Computed density and minimum optical phonon frequency of crystals that contain cadmium

The table lists 13 crystals that contain cadmium with their density and minimum optical phonon frequency. We calculated these values with PBEsol, using the unnamed plane-wave code.

```
crystal	density (g/cm³)	min. optical phonon at Γ (cm⁻¹)
CdZnS2 (Pmn2_1)	4.610	44.03
Cd5Se2S3 (R3m)	5.208	24.96
Cd2SeS (I-42d)	5.293	45.19
Mg3Zn2CdTe6 (P31m)	4.740	34.60
SrCd4 (I4/mmm)	6.926	51.23
CdS (R3m)	4.856	33.96
Cd3HgSe4 (P3m1)	6.256	22.35
HfCdN2 (P3m1)	9.867	61.78
Al4CdAs4Te (R3m)	4.355	27.48
Mn3CdGe2 (P6/mmm)	7.428	34.83
AlCd2AuSe4 (I-42m)	6.129	11.24
CdCu2PbTeS3 (Cm)	5.929	52.26
MgCdH3F (Amm2)	3.839	63.72
```

At 63.72 cm⁻¹, MgCdH3F shows the highest minimum optical phonon frequency of the set. AlCd2AuSe4 shows the lowest, with 11.24 cm⁻¹. We find no clear trend between the minimum optical phonon frequency and the density. Averaged over the 4 crystals that contain selenium, the minimum optical phonon frequency is 25.93 cm⁻¹. The other crystals give a mean of 44.88 cm⁻¹. Consider Mg3Zn2CdTe6 and Mn3CdGe2. Their minimum optical phonon frequencies are close (34.60 cm⁻¹ and 34.83 cm⁻¹). Their densities are clearly different (4.740 g/cm³ and 7.428 g/cm³).